Calculated elastic constant C13, Poisson's ratio and minimum optical phonon frequency of crystals that contain silver

For 6 crystals that contain silver, I ran PET-OMAD-S calculations in UPET and collected the elastic constant C13, Poisson's ratio and minimum optical phonon frequency in the table below.

```
crystal	structure	C13 (GPa)	Poisson's ratio	min. optical phonon at Γ (cm⁻¹)
ScAg4	I4/m	96.7	0.3305	109
Mg2Cd3Ag3	P-6m2	47.1	0.2903	82
Mg3Ag13	P4mm	78.5	0.3208	45
InCd2AgSe4	I-42m	45.4	0.3667	37
In3AgAs2Se2	P-4m2	44.1	0.3363	37
Ag3BrCl2	I4/mmm	42.9	0.4253	21
```

There is a tendency for the minimum optical phonon frequency to be lower where the Poisson's ratio is higher. ScAg4 has a higher Poisson's ratio than Mg2Cd3Ag3 (0.3305 vs. 0.2903), yet the minimum optical phonon frequency of ScAg4 is higher: 109 cm⁻¹ vs. 82 cm⁻¹.